# Values of Young's modulus and degree of spin polarisation near the Fermi level in a set of crystals that contain hafnium

The table lists the Young's modulus and degree of spin polarisation near the Fermi level of 8 crystals that contain hafnium, calculated with PBE in the unnamed plane-wave code.

```
crystal    structure  Young's modulus (GPa)  degree of spin polarisation (%)
HfMn         WC type                   80.2                            12.35
Hf2TiMo      Heusler                  100.6                            22.61
BaHfFe2O6     P4/mmm                  159.2                            64.70
Sr2HfRuO6       C2/m                  166.0                            99.35
KHf2TiO6       Fm-3m                  207.3                            94.64
HfCoNiSi2      I-4m2                  228.0                             3.24
Sr2HfFeO6      Fm-3m                  241.4                           100.00
ZrHfCrN3        I4mm                  346.1                             5.00
```

Sr2HfFeO6 has the highest degree of spin polarisation near the Fermi level (100.00 %) and HfCoNiSi2 the lowest degree of spin polarisation near the Fermi level (3.24 %). Within these crystals, the degree of spin polarisation near the Fermi level gives little guide to the Young's modulus. The mean degree of spin polarisation near the Fermi level is 89.67 % among the 4 crystals that contain oxygen and 10.80 % among the rest.